For 16 crystals of space group Fm-3m, we calculated the density and formation energy with rSCAN, using VASP, and the results are collected in the table below.

| crystal | density (g/cm³) | formation energy (eV/atom) |
|---|---|---|
| K2NbVO6 | 4.427 | −2.5095 |
| ScB12 | 2.878 | −0.2302 |
| V3Mo | 7.482 | −0.0683 |
| Na2NbVO6 | 4.168 | −2.4901 |
| Cs2SnCl6 | 3.489 | −1.7670 |
| NaLaHf2O6 | 7.567 | −3.5308 |
| Ba2ZrSnO6 | 6.680 | −3.1054 |
| NaLaTi2O6 | 5.041 | −3.3517 |
| NaTlCl3 | 3.293 | −1.2038 |
| VMo3 | 9.387 | −0.1061 |
| CsTlCl3 | 4.247 | −1.5290 |
| Ba2NaIO6 | 6.013 | −2.0952 |
| ZrSnPb2O6 | 8.585 | −2.1803 |
| HfB12 | 5.146 | −0.2075 |
| NaLaSn2O6 | 6.299 | −2.2964 |
| YB12 | 3.475 | −0.2695 |

Within this table, the formation energy and the density show no clear relation to each other. The highest formation energy in the table belongs to V3Mo (−0.0683 eV/atom), and the lowest belongs to NaLaHf2O6 (−3.5308 eV/atom). Of the entries, 8 crystals contain oxygen, and their mean formation energy is −2.6949 eV/atom, whereas the remaining crystals average −0.6727 eV/atom.